What follows is a table of 6 crystals of space group P6_3/mmc that contain carbon together with their lattice parameter c and elastic constant C11, each value calculated with PBEsol in the unnamed code.

| crystal | c (Å) | C11 (GPa) |
|---|---|---|
| ScTl3C3 | 19.450 | 192.2 |
| TiIn3C3 | 19.244 | 226.8 |
| YIn3C3 | 18.849 | 262.9 |
| LuIn3C3 | 18.751 | 266.0 |
| ScIn3C3 | 18.471 | 257.7 |
| ScGa3C3 | 17.054 | 388.0 |

In general, a higher elastic constant C11 goes along with a smaller lattice parameter c in these crystals, with some exceptions. Not every pair fits the tendency. The elastic constant C11 of YIn3C3 (262.9 GPa) is higher than that of ScIn3C3 (257.7 GPa), but the lattice parameter c of YIn3C3, 18.849 Å, is larger than the 18.471 Å found for ScIn3C3. With one element stepping down its group through ScGa3C3 388.0 GPa, ScIn3C3 257.7 GPa, ScTl3C3 192.2 GPa, the elastic constant C11 falls from each member to the next.